Listed in this table are 12 films with (100) faces, together with their work function and surface energy. All values were calculated with r2SCAN using GPAW 26.7.0.

\begin{tabular}{lrrrr}
\hline
crystal & crystal structure & film & work function (eV) & surface energy (J/m²) \\
\hline
PtIrGe2(100) & Pmn2\_1 & 5.5 Å & 4.778 & 1.6 \\
NbAs2(100) & C2/m & 8.1 Å & 4.763 & 1.5 \\
NiPdSiGe(100) & Pmn2\_1 & 10.0 Å & 4.681 & 1.4 \\
MoAs2(100) & C2/m & 11.8 Å & 4.612 & 1.2 \\
ZrSiS(100) & P4/nmm & 16.0 Å & 4.611 & 1.7 \\
ZrAl3(100) & I4/mmm & 10.0 Å & 4.343 & 1.8 \\
TiNbSi2Ge2(100) & C2 & 8.5 Å & 4.273 & 1.7 \\
Al5Ag(100) & C2/m & 21.0 Å & 4.076 & 0.9 \\
SrPtGe3(100) & I4mm & 9.0 Å & 4.038 & 0.8 \\
AlWMo(100) & I4mm & 4.8 Å & 3.908 & 3.1 \\
TiW(100) & Cmmm & 9.4 Å & 3.801 & 2.8 \\
SrPd2Ge2(100) & I4/mmm & 4.4 Å & 3.668 & 1.0 \\
\hline
\end{tabular}

At the upper end of the range in work function stands PtIrGe2(100), with 4.778 eV. At the lower end stands SrPd2Ge2(100), with 3.668 eV. For the crystals listed, knowledge of the surface energy gives little indication of the work function.